### Density, Fermi velocity and density of states near the Fermi level across crystals that contain nickel

The following table covers 11 crystals that contain nickel and gives their density, Fermi velocity and density of states near the Fermi level as calculated with r2SCAN in the unnamed code.

```json
[
  {"crystal": "NiS (rock salt)", "density (g/cm³)": 5.777, "mean Fermi velocity (×10⁵ m/s)": 7.13, "DOS within 0.2 eV of the Fermi level (states/eV per atom)": 0.625},
  {"crystal": "MgNiSb (half-Heusler)", "density (g/cm³)": 6.193, "mean Fermi velocity (×10⁵ m/s)": 6.88, "DOS within 0.2 eV of the Fermi level (states/eV per atom)": 0.467},
  {"crystal": "V2Ni (antifluorite)", "density (g/cm³)": 6.248, "mean Fermi velocity (×10⁵ m/s)": 2.50, "DOS within 0.2 eV of the Fermi level (states/eV per atom)": 1.776},
  {"crystal": "GaNiAs (half-Heusler)", "density (g/cm³)": 7.366, "mean Fermi velocity (×10⁵ m/s)": 6.96, "DOS within 0.2 eV of the Fermi level (states/eV per atom)": 0.308},
  {"crystal": "NiI (rock salt)", "density (g/cm³)": 7.658, "mean Fermi velocity (×10⁵ m/s)": 5.68, "DOS within 0.2 eV of the Fermi level (states/eV per atom)": 0.783},
  {"crystal": "ZnNiSb (half-Heusler)", "density (g/cm³)": 8.025, "mean Fermi velocity (×10⁵ m/s)": 8.86, "DOS within 0.2 eV of the Fermi level (states/eV per atom)": 0.361},
  {"crystal": "NiMo2 (fluorite)", "density (g/cm³)": 8.900, "mean Fermi velocity (×10⁵ m/s)": 3.66, "DOS within 0.2 eV of the Fermi level (states/eV per atom)": 1.212},
  {"crystal": "InNiCu2 (F-43m)", "density (g/cm³)": 9.343, "mean Fermi velocity (×10⁵ m/s)": 8.59, "DOS within 0.2 eV of the Fermi level (states/eV per atom)": 0.402},
  {"crystal": "NiCuAgSn (Pmmm)", "density (g/cm³)": 9.686, "mean Fermi velocity (×10⁵ m/s)": 7.28, "DOS within 0.2 eV of the Fermi level (states/eV per atom)": 0.410},
  {"crystal": "NiPtSi (I-4m2)", "density (g/cm³)": 11.270, "mean Fermi velocity (×10⁵ m/s)": 5.82, "DOS within 0.2 eV of the Fermi level (states/eV per atom)": 0.489},
  {"crystal": "NiPtW2 (Pmmm)", "density (g/cm³)": 18.057, "mean Fermi velocity (×10⁵ m/s)": 3.77, "DOS within 0.2 eV of the Fermi level (states/eV per atom)": 0.743}
]
```

At 8.86 ×10⁵ m/s, the Fermi velocity of ZnNiSb is the highest in the set. V2Ni has the lowest, 2.50 ×10⁵ m/s. A higher Fermi velocity usually goes with a lower density of states near the Fermi level in this set. One exception is NiS compared with MgNiSb. Its Fermi velocity is higher (7.13 ×10⁵ m/s against 6.88 ×10⁵ m/s), while its density of states near the Fermi level is higher (0.625 states/eV per atom against 0.467 states/eV per atom).